**Results for films with (11-20) faces that contain phosphorus: ionisation energy, electron affinity and band gap**

The table below lists the ionisation energy, electron affinity and band gap of 7 films with (11-20) faces that contain phosphorus. I calculated all values with HSE06@PBE in GPAW. The geometries come from a prior relaxation with PBE.

```
crystal              crystal structure                   film  ionisation energy (eV)  electron affinity (eV)  band gap (eV)
Ga3AsP2(11-20)                    P3m1                  5.9 Å                   5.704                     4.6            1.1
B3SbP2(11-20)                     P3m1                  8.5 Å                   5.189                     4.4            0.8
Al2Ga2BiSb2P(11-20)                  –  9 Å, P at the surface                   4.997                     3.9            1.1
Al2SbP(11-20)                      R3m                  8.3 Å                   5.434                     3.9            1.5
AlGaInP3(11-20)                   P3m1                  8.0 Å                   5.910                     3.8            2.1
AlInP2(11-20)                      R3m                  8.1 Å                   5.943                     3.8            2.2
AlP(11-20)                    wurtzite                 11.7 Å                   6.230                     3.6            2.6
```

The electron affinity and the band gap tend to move in opposite directions: where the electron affinity is larger, the band gap is mostly smaller. The tendency does not hold for Ga3AsP2(11-20) and B3SbP2(11-20): although the electron affinity of Ga3AsP2(11-20) (4.6 eV) is larger than that of B3SbP2(11-20) (4.4 eV), the band gap of Ga3AsP2(11-20) (1.1 eV) is larger than that of B3SbP2(11-20) (0.8 eV). The 3 crystals that contain antimony have a mean band gap of 1.1 eV. For the others the mean is 2.0 eV. I find the largest band gap for AlP(11-20) (2.6 eV) and the smallest for B3SbP2(11-20) (0.8 eV).